The following table gathers 17 films that contain magnesium. For each of them, the band gap, electron affinity and ionisation energy were obtained by calculation with HSE06@PBE in GPAW. A word on the structures: they were relaxed with PBE before the calculations reported here.

| crystal | crystal structure | film | band gap (eV) | electron affinity (eV) | ionisation energy (eV) |
|---|---|---|---|---|---|
| CaMgGe(110) | half-Heusler | 4.8 Å | 0.9 | 2.520 | 3.5 |
| KMgAs(100) | P4/nmm | 11.4 Å | 1.4 | 2.626 | 4.0 |
| Mg2AsI(11-20) | R3m | 6.7 Å | 2.0 | 3.337 | 5.4 |
| MgCdO2(110) | P4/mmm | 9.2 Å | 1.8 | 3.617 | 5.4 |
| Mg5CdO6(100) | C2/m | 13.9 Å | 2.5 | 3.059 | 5.6 |
| MgSe(110) | rock salt | 7.8 Å | 2.2 | 3.572 | 5.7 |
| Mg2ZnO3(001) | Immm | 13.6 Å | 3.1 | 2.724 | 5.8 |
| MgZnCdTe3(11-20) | P3m1 | 9.1 Å | 2.5 | 3.448 | 5.9 |
| MgCd2Te3(11-20) | P3m1 | 4.7 Å | 2.9 | 3.154 | 6.0 |
| Mg2Cd2TeSe3(11-20) | P3m1 | 11.0 Å | 2.4 | 3.857 | 6.3 |
| MgGeO3(0001) | R-3 | 4.6 Å | 4.8 | 1.574 | 6.4 |
| Mg3Zn3Se5S(010) | Cm | 12.3 Å | 3.0 | 3.624 | 6.7 |
| MgZnSeS(11-20) | P3m1 | 12.1 Å | 3.3 | 3.436 | 6.7 |
| MgZnCdO3(11-20) | P3m1 | 10.1 Å | 2.5 | 4.317 | 6.8 |
| Mg2SeS(11-20) | R3m | 4.1 Å | 4.2 | 3.014 | 7.2 |
| MgBe3O4(010) | Cm | 5.7 Å | 5.7 | 1.686 | 7.4 |
| MgZn5O6(10-10) | P31m | 4.9 Å | 3.6 | 4.058 | 7.6 |

Of all the crystals in the table, MgBe3O4(010) has the largest band gap, 5.7 eV, and CaMgGe(110) the smallest, 0.9 eV. On the whole, the ionisation energy is higher where the band gap is larger. This is a tendency, not a strict law. Exceptions exist, and Mg2ZnO3(001) and MgZnCdO3(11-20) provide one. Although Mg2ZnO3(001) has the larger band gap of the two, 3.1 eV against 2.5 eV, its ionisation energy of 5.8 eV is lower than that of MgZnCdO3(11-20), 6.8 eV.